For 14 crystals of space group Pm-3m, the table gives the shear modulus and Poisson's ratio as calculated with PBEsol in Quantum ESPRESSO.

```
crystal	shear modulus (GPa)	Poisson's ratio
Ti3NbH8	9.29	0.47
Zn3CuO4	62.58	0.35
Zn3CdO4	59.28	0.35
Rb3AgCl4	9.21	0.31
LiNi3H4	78.19	0.30
Cs4IBr3	5.23	0.30
CsK3I4	5.36	0.29
CsNa3F4	17.04	0.29
SrPb3Se4	27.30	0.27
K3NaCl4	10.86	0.27
La4BiSb3	30.43	0.27
KLi3F4	29.53	0.26
Ti3AlN4	195.88	0.22
Li8SeS3	31.71	0.19
```

The shear modulus ranges from 5.23 GPa for Cs4IBr3 to 195.88 GPa for Ti3AlN4. For these crystals, the shear modulus gives no clear indication of the Poisson's ratio. With shear modulus values of 9.29 GPa and 9.21 GPa, Ti3NbH8 and Rb3AgCl4 are nearly alike in this respect, yet their Poisson's ratio is 0.47 and 0.31, respectively.